## Films with (001) faces that contain molybdenum: density of states near the Fermi level, work function and surface energy

This table gathers 12 films with (001) faces that contain molybdenum and gives the density of states near the Fermi level, work function and surface energy of each, as PBE predicts them in CP2K.

```
crystal,crystal structure,film,DOS within 0.2 eV of the Fermi level (states/eV per atom),work function (eV),surface energy (J/m²)
Mo(001),bcc,6.3 Å,1.25,3.88,3.2
WMo2(001),Fmmm,13.3 Å,0.77,4.01,2.9
MoGe2(001),Pnma,8.5 Å,0.53,4.06,2.1
MoSiGe(001),Cmcm,11.6 Å,0.58,4.23,1.9
ReMo2(001),Fmmm,6.6 Å,1.19,4.28,3.0
W3Mo2Si10(001),Fmmm,11.4 Å,0.46,4.46,2.4
Mo3Si4Ge2(001),C2/m,18.6 Å,0.34,4.59,1.7
WMo(001),Imma,17.8 Å,0.64,4.64,3.1
Co2MoB4(001),Immm,6.2 Å,0.65,4.97,2.5
W2Mo(001),Fmmm,6.7 Å,0.89,4.97,3.4
Ni2Mo(001),Immm,11.4 Å,1.09,4.99,2.6
Pt2Mo(001),Immm,8.4 Å,0.94,5.40,2.3
```

Between Mo3Si4Ge2(001), at 1.7 J/m², and W2Mo(001), at 3.4 J/m², lie the surface energies of all the other crystals. Where the density of states near the Fermi level is higher, the surface energy tends to be higher too. The trend does not hold for Pt2Mo(001) and WMo(001). The density of states near the Fermi level of Pt2Mo(001) (0.94 states/eV per atom) exceeds that of WMo(001) (0.64 states/eV per atom), while the surface energy of Pt2Mo(001) (2.3 J/m²) is lower than the 3.1 J/m² of WMo(001).